## Volume per atom and density of crystals that contain hafnium

The volume per atom and density given here for 9 crystals that contain hafnium are results of PBE calculations run in VASP. The mean atomic mass is not a result of the calculations but follows from the formula.

| crystal | structure | volume per atom (Å³) | density (g/cm³) | mean atomic mass (u) |
|---|---|---|---|---|
| HfTaNbC3 | P-3m1 | 11.6 | 11.62 | 81.4 |
| Zr2HfCN2 | Cmcm | 12.3 | 9.03 | 66.8 |
| HfSiGe2N4O2 | P1 | 15.1 | 4.83 | 44.0 |
| HfCo | CsCl type | 15.8 | 12.48 | 118.7 |
| HfTaC2 | P6_3mc | 14.7 | 10.84 | 95.9 |
| Zr3Hf2S10 | R-3m | 20.3 | 5.19 | 63.4 |
| HfTa2CN2 | P3m1 | 11.3 | 14.25 | 96.7 |
| HfTa3W2N6 | Pmm2 | 10.8 | 15.09 | 97.8 |
| HfSiC2 | P3m1 | 13.3 | 7.22 | 57.6 |

Of all entries, Zr3Hf2S10 has the largest volume per atom (20.3 Å³) and HfTa3W2N6 the smallest volume per atom (10.8 Å³). Crystals with a larger volume per atom tend to have a lower density. HfCo has a larger volume per atom than Zr2HfCN2, 15.8 Å³ against 12.3 Å³. Its density is nevertheless higher, 12.48 g/cm³ against 9.03 g/cm³. One might expect Zr2HfCN2 to be denser, because its volume per atom is smaller. The atoms of HfCo are heavier on average, however. Their mean atomic mass is 118.7 u, while that of Zr2HfCN2 is 66.8 u. With density given by mass over volume per atom, this makes HfCo the denser of the two. The 4 crystals that contain tantalum have a mean volume per atom of 12.1 Å³. The others have a mean volume per atom of 15.4 Å³.

PBE usually overestimates volumes slightly. As a result, it slightly underestimates densities.